Table of surface energy, density of states near the Fermi level, mean nearest-neighbour distance and work function for films that contain molybdenum

In this exercise we work with 11 films that contain molybdenum, whose surface energy, density of states near the Fermi level, mean nearest-neighbour distance and work function were computed at the PBEsol level in VASP.

```
crystal         crystal structure    film  surface energy (J/m²)  DOS within 0.2 eV of the Fermi level (states/eV per atom)  mean nearest-neighbour distance (Å)  work function (eV)
MoO2(001)                P4_2/mnm   6.3 Å                    1.1                                                      0.322                                1.864                4.62
MoP4(001)                    C2/c   5.4 Å                    1.2                                                      0.432                                2.225                5.05
TaMo2SbN2(110)               P4mm   8.7 Å                    1.3                                                      0.462                                2.183                4.45
MoP2(010)                  Cmc2_1  11.2 Å                    1.6                                                      0.263                                2.265                4.83
MoAs(110)                  I4_1md   5.9 Å                    1.8                                                      0.730                                2.494                4.52
Ti3MoN2(010)                 Imm2   8.3 Å                    2.1                                                      0.851                                2.007                3.64
WMoSi4(100)                  C2/m  12.1 Å                    2.6                                                      0.447                                2.561                4.61
W3MoSi8(010)                 Cmmm  11.7 Å                    2.8                                                      0.454                                2.550                4.48
Ni4WMo(100)                  C2/m   3.8 Å                    3.0                                                      1.873                                2.553                5.19
WMoN(110)                  I4_1md   4.5 Å                    3.1                                                      0.966                                1.971                4.27
TaMoN(100)                 P4/nmm   4.6 Å                    3.4                                                      0.710                                2.042                4.18
```

At the top of the range stands TaMoN(100), with a surface energy of 3.4 J/m². At the bottom stands MoO2(001), with 1.1 J/m². Surface energy and density of states near the Fermi level tend to move together here, a higher surface energy mostly coming with a higher density of states near the Fermi level. Compare W3MoSi8(010) with MoAs(110). With 2.8 J/m² against 1.8 J/m², W3MoSi8(010) has the higher surface energy, and still its density of states near the Fermi level is lower: 0.454 states/eV per atom against 0.730 states/eV per atom. Averaged over the 4 crystals that contain tungsten, the surface energy comes to 2.9 J/m², compared with 1.8 J/m² for the rest.